Calculations with PET-OMat-S+D3(BJ) in UPET supplied the elastic constant C12, mean nearest-neighbour distance and estimated Vickers hardness shown below for 8 crystals that contain indium.

| crystal | structure | C12 (GPa) | mean nearest-neighbour distance (Å) | estimated Vickers hardness (GPa) |
|---|---|---|---|---|
| AlIn3Sb3As | R3m | 32 | 2.6411 | 3.3 |
| In7Sb3As4 | R3m | 34 | 2.6942 | 2.9 |
| InAs | Pa-3 | 37 | 2.6385 | 3.8 |
| Ga2InAs3 | P3m1 | 38 | 2.4880 | 4.7 |
| Ga4InAs5 | I-4 | 39 | 2.4803 | 5.1 |
| Ga2InP3 | P3m1 | 46 | 2.3835 | 6.0 |
| Ga2InP3 | P6_3mc | 53 | 2.3895 | 6.1 |
| AlGa4InN6 | R3 | 113 | 1.9429 | 15.1 |

In this table the largest mean nearest-neighbour distance belongs to In7Sb3As4 (2.6942 Å) and the smallest to AlGa4InN6 (1.9429 Å). The mean nearest-neighbour distance and the estimated Vickers hardness broadly move in opposite directions: where the former is larger, the latter is usually lower. Compared with Ga2InP3 (P3m1), Ga2InP3 (P6_3mc) has the larger mean nearest-neighbour distance (2.3895 Å against 2.3835 Å) and yet the higher estimated Vickers hardness (6.1 GPa against 6.0 GPa).